### Summary: mean nearest-neighbour distances of crystals of space group P3m1

I calculated the mean nearest-neighbour distances of 15 crystals of space group P3m1 with r2SCAN, using VASP, and the values are collected below. I list the mean atomic mass for reference. It comes from the formula, not from the calculations. Whether every crystal here can be made is not something these calculations show. Some of them exist only on paper.

```
crystal       mean nearest-neighbour distance (Å)  mean atomic mass (u)
B6As3P2N                                   1.9117                  30.5
Si3Sn2C3                                   2.0393                  44.7
GaBAsP                                     2.1614                  46.6
SrMg2AsP                                   2.7357                  48.4
B4Sb2AsP                                   2.1017                  49.1
YNbN2                                      2.2700                  52.5
ZrNb2CN2                                   2.2275                  52.8
AlWC2                                      1.9769                  58.7
HfMoCN                                     2.2113                  75.1
Al2In4As5P                                 2.5238                  76.6
Ga2InAs3                                   2.4795                  79.8
Ga2In2SbAs3                                2.5727                  89.5
Ni2Cu3Ag4Sn3                               2.6489                  91.3
MgPbAs2                                    2.6292                  95.3
Hg6Te2Se3S                                 2.6841                 144.0
```

Most crystals with a higher mean atomic mass also have a larger mean nearest-neighbour distance. Compared with SrMg2AsP, Ga2InAs3 has a higher mean atomic mass (79.8 u against 48.4 u) and still a mean nearest-neighbour distance that is smaller (2.4795 Å against 2.7357 Å). The largest mean nearest-neighbour distance I found is that of SrMg2AsP (2.7357 Å). The smallest mean nearest-neighbour distance is that of B6As3P2N (1.9117 Å). The mean atomic mass hardly separates SrMg2AsP (48.4 u) from B4Sb2AsP (49.1 u), but the mean nearest-neighbour distance does, at 2.7357 Å and 2.1017 Å.